Calculations with r2SCAN+D3(BJ)-ATM in the unnamed code provide the density and mean nearest-neighbour distance of the 11 crystals that contain magnesium compiled below.

| crystal | density (g/cm³) | mean nearest-neighbour distance (Å) |
|---|---|---|
| MgPt2W (P4/mmm) | 16.211 | 2.77 |
| MgZnO2 (C2/m) | 5.355 | 2.10 |
| Mg2Cd2HgSe5 (C2) | 5.239 | 2.59 |
| MgCdSe2 (P-4m2) | 4.502 | 2.58 |
| MgSnO2 (Imma) | 4.427 | 2.04 |
| MgZnO2 (P3m1) | 4.311 | 1.97 |
| MgZn4S5 (Imm2) | 3.716 | 2.34 |
| MgSiO3 (C2/m) | 3.372 | 1.69 |
| MgSe (zinc blende) | 3.304 | 2.56 |
| MgZnSi2O6 (I222) | 2.894 | 1.68 |
| MgO (P4_2/mnm) | 2.736 | 1.95 |

Crystals with a higher density tend to have a larger mean nearest-neighbour distance. MgSnO2 and MgSe depart from this tendency. MgSnO2 has the higher density (4.427 g/cm³ against 3.304 g/cm³), yet its mean nearest-neighbour distance (2.04 Å) is smaller than that of MgSe (2.56 Å). MgZnO2 (C2/m) and MgCdSe2 do not follow the tendency either. The density of MgZnO2 (C2/m) (5.355 g/cm³) is higher than that of MgCdSe2 (4.502 g/cm³), and the mean nearest-neighbour distance of MgZnO2 (C2/m) (2.10 Å) is nevertheless smaller than that of MgCdSe2 (2.58 Å). The mean nearest-neighbour distance ranges from 1.68 Å for MgZnSi2O6 to 2.77 Å for MgPt2W.